### Crystals that contain aluminium, with computed elastic constant C44, minimum optical phonon frequency and Poisson's ratio

Listed below are the elastic constant C44, minimum optical phonon frequency and Poisson's ratio of 11 crystals that contain aluminium. None of the values is taken from experiment: each was calculated with r2SCAN, with the unnamed plane-wave code used for the runs.

```
crystal     structure  C44 (GPa)  min. optical phonon at Γ (cm⁻¹)  Poisson's ratio
YAlN2          P4/mmm        159                          -324.92             0.20
Al5AsN4           I-4        145                           208.55             0.25
TaAl3          I4/mmm        117                           164.70             0.18
HfTi3Al2C2       P3m1        116                            81.89             0.18
ScAlBi2O6       P-6m2         88                            42.81             0.36
Al3CuPt          P3m1         79                           117.27             0.26
Hf2AlCu        P4/mmm         73                            86.50             0.32
ScAl3Ga2N6       P3m1         69                            75.28             0.29
TiAlAg2          P4mm         64                            87.79             0.32
LiAlCo4Se8      F-43m         52                           107.67             0.28
ZrAlC2           R-3m         48                           181.42             0.32
```

The minimum optical phonon frequency and the elastic constant C44 appear to vary independently of each other in this set. At one end of the range lies Al5AsN4, whose minimum optical phonon frequency of 208.55 cm⁻¹ is the highest in the table. At the other end lies YAlN2, with -324.92 cm⁻¹. It should be observed that the negative entries in the phonon table stand for imaginary frequencies. Their presence means that the structure is unstable in this form.